This exercise uses 7 crystals that contain scandium. Their density of states near the Fermi level, mean nearest-neighbour distance, density and formation energy come from calculations with LDA in CP2K. Keep in mind that volumes from LDA are usually slightly smaller than measured ones. The densities are therefore slightly too high.

```
crystal,structure,DOS within 0.2 eV of the Fermi level (states/eV per atom),mean nearest-neighbour distance (Å),density (g/cm³),formation energy (eV/atom)
YScP2,P4/mmm,0.1,2.69,4.143,-1.641
Sc2CuSeS3,P-6m2,0.4,2.41,3.887,-1.421
Sc6FeTe2,P-62m,1.0,2.76,5.293,-0.717
ScB2,P6/mmm,0.3,2.02,3.852,-0.928
ScBSe3,I-4m2,0.3,2.28,4.999,-0.718
ScInP2,P4/mmm,0.3,2.65,4.809,-0.717
Sc3InC,Pm-3m,0.2,2.41,4.916,-0.768
```

Sort the crystals by density. The formation energy then mostly grows as well. So a higher density tends to mean a higher formation energy. YScP2 has a higher density than ScB2 (4.143 g/cm³ against 3.852 g/cm³). Yet its formation energy is lower: -1.641 eV/atom against -0.928 eV/atom. Compare Sc2CuSeS3 with ScB2. The density is almost equal, 3.887 g/cm³ and 3.852 g/cm³. But the formation energy is -1.421 eV/atom for Sc2CuSeS3 and -0.928 eV/atom for ScB2.